Calculated formation energy, elastic constant C13 and elastic constant C33 for crystals that contain arsenic

The table lists formation energy, elastic constant C13 and elastic constant C33 for 8 crystals that contain arsenic, calculated with PBEsol in the unnamed code.

```
crystal,structure,formation energy (eV/atom),C13 (GPa),C33 (GPa)
Ba2Ca3As2O2,I4/mmm,-1.826,21.38,70.9
Ce2BeAs2Te,P-6m2,-0.614,37.13,81.2
Cd2SiGeAs4,I-4,-0.078,51.14,83.0
AlGaAsP3,P3m1,-0.138,28.03,109.6
Al3GaInAs5,R3m,-0.347,35.83,134.4
AlGa5SbAs5,P3m1,-0.271,29.96,141.9
MgZr2As3Cl,P4/mmm,-0.960,28.24,193.9
B5SbAsP3,R3m,-0.097,45.42,357.1
```

Cd2SiGeAs4 has the highest formation energy in the table, -0.078 eV/atom. The lowest formation energy, -1.826 eV/atom, belongs to Ba2Ca3As2O2. A higher formation energy generally goes with a higher elastic constant C13 in this set. AlGaAsP3 departs from this. Its formation energy is higher than that of Ce2BeAs2Te (-0.138 eV/atom against -0.614 eV/atom), yet its elastic constant C13 is lower (28.03 GPa against 37.13 GPa).

The calculations do not establish that these crystals can all be made. Some have never existed outside of paper.